For 16 crystals of space group P3m1, the table gives formation energy, volume per atom and density. Everything in it was computed with PBE in the unnamed code. As a rule, PBE gives slightly larger volumes than measured, and so slightly lower densities.

```
crystal,formation energy (eV/atom),volume per atom (Å³),density (g/cm³)
KNaGe7,0.04,22.4,4.69
Ti2NbAlC2,-0.78,13.0,5.09
Cu6SeS5,-0.19,17.7,4.85
HfTaMoC3,-0.53,11.3,12.01
Si2Ge5Sn,0.06,24.3,4.59
Si3Ge2PbC2,0.22,16.8,5.68
TiAlCu,-0.07,15.0,5.11
AlGaIn2N4,-0.29,13.6,5.85
MgHg2SeS2,-0.54,26.8,5.87
Cu3SeS2,-0.17,18.7,4.94
CsK3Pt2C4,-0.13,26.2,4.36
TaCr2MoCN3,-0.39,9.4,9.60
W2MoN3,-0.09,11.9,11.80
ZrTaNbN3,-1.19,11.2,10.06
Ni2CuSn,-0.10,13.5,9.22
MgSn2O3,-1.42,17.7,4.86
```

- MgHg2SeS2 has the largest volume per atom in the table (26.8 Å³), and TaCr2MoCN3 has the smallest volume per atom (9.4 Å³).
- The density and the volume per atom tend to move in opposite directions here. Where the density is higher, the volume per atom is usually smaller.
- One exception is MgHg2SeS2 compared with Cu6SeS5: the density of MgHg2SeS2 is higher (5.87 g/cm³ against 4.85 g/cm³), but its volume per atom is larger, at 26.8 Å³ against 17.7 Å³.
- Why is MgHg2SeS2 denser when its volume per atom is larger? Its atoms are heavier on average, 95 u versus 52 u for Cu6SeS5, and with density being mean atomic mass divided by volume per atom, that's the whole story.
- Taking the 3 crystals that contain tantalum as one group, their mean volume per atom is 10.6 Å³, while the other crystals average 18.3 Å³.
- Compare AlGaIn2N4 (density 5.85 g/cm³, volume per atom 13.6 Å³) with MgHg2SeS2 (density 5.87 g/cm³, volume per atom 26.8 Å³): close in the first, clearly apart in the second.